## Calculated formation energy, density, density of states near the Fermi level and volume per atom of crystals that contain gallium

In this exercise we work with 11 crystals that contain gallium, whose formation energy, density, density of states near the Fermi level and volume per atom were computed at the LDA level in VASP.

| crystal | structure | formation energy (eV/atom) | density (g/cm³) | DOS within 0.2 eV of the Fermi level (states/eV per atom) | volume per atom (Å³) |
|---|---|---|---|---|---|
| Ga3Au2Ir2Si3 | Pm | −0.255 | 11.22 | 0.23 | 15.87 |
| GaFe2As | P2_1 | −0.249 | 9.01 | 1.11 | 11.81 |
| GaCo2CuO4 | C2/m | −1.228 | 6.74 | 0.31 | 9.71 |
| Ga3In2Bi2As3 | R3m | −0.041 | 6.52 | 0.17 | 27.53 |
| Ga2SeO2 | I4/mmm | −1.184 | 6.45 | 0.18 | 12.89 |
| Ti2GaN | P6_3/mmc | −1.485 | 6.03 | 0.40 | 12.35 |
| Sc3Ga3In2 | P-6m2 | −0.363 | 6.00 | 0.86 | 19.83 |
| GaInSbAs | P3m1 | −0.158 | 5.73 | 0.12 | 27.63 |
| TiGaO3 | R3c | −2.654 | 5.54 | 0.56 | 9.93 |
| Ga2Ge2S5 | P-3m1 | −0.517 | 4.49 | 0.13 | 18.28 |
| Mg3GaN | Pm-3m | −0.535 | 3.49 | 0.29 | 14.89 |

Formation energy and volume per atom tend to move together here, a higher formation energy mostly coming with a larger volume per atom. Compare GaFe2As with Ga2Ge2S5. With −0.249 eV/atom against −0.517 eV/atom, GaFe2As has the higher formation energy, and still its volume per atom is smaller: 11.81 Å³ against 18.28 Å³. The volume per atom ranges from 9.71 Å³ for GaCo2CuO4 up to 27.63 Å³ for GaInSbAs. Splitting the table helps. For the 3 crystals that contain indium, the mean volume per atom is 25.00 Å³, and for the remaining ones it is 13.22 Å³.